# Crystals of space group R-3c, with calculated lattice parameter a, band gap, density and formation energy

The table lists 13 crystals of space group R-3c with their lattice parameter a, band gap, density and formation energy. All values were calculated with WC in SIESTA.

| crystal | a (Å) | band gap (eV) | density (g/cm³) | formation energy (eV/atom) |
|---|---|---|---|---|
| CuAu2Sn3 | 7.46 | 0.0 | 10.5 | -0.0815 |
| Ni2CuSn3 | 6.92 | 0.0 | 8.6 | -0.1103 |
| In2S3 | 6.63 | 0.3 | 4.8 | -0.6370 |
| CuBiO3 | 5.60 | 0.0 | 8.0 | -0.7794 |
| Ag2F3 | 5.73 | 0.0 | 5.9 | -1.0618 |
| Li2I3 | 7.37 | 0.0 | 4.5 | -1.1445 |
| Li2Br3 | 6.88 | 0.0 | 3.7 | -1.3078 |
| Li2Cl3 | 6.49 | 0.0 | 2.1 | -1.4206 |
| In2O3 | 5.57 | 0.9 | 7.1 | -1.6101 |
| LiTaO3 | 5.21 | 3.2 | 7.4 | -2.9189 |
| Ti2O3 | 5.06 | 0.0 | 4.7 | -3.0942 |
| SrZrO3 | 5.82 | 3.6 | 5.4 | -3.4821 |
| YAlO3 | 5.27 | 5.0 | 5.4 | -3.6054 |

The lattice parameter a ranges from 5.06 Å for Ti2O3 to 7.46 Å for CuAu2Sn3. A higher formation energy tends to go with a larger lattice parameter a. The rule does not hold for every pair. In2S3 and Li2I3 form an exception. The formation energy of In2S3 is -0.6370 eV/atom, against -1.1445 eV/atom for Li2I3. The lattice parameter a of In2S3 is 6.63 Å, which is smaller than the 7.37 Å of Li2I3.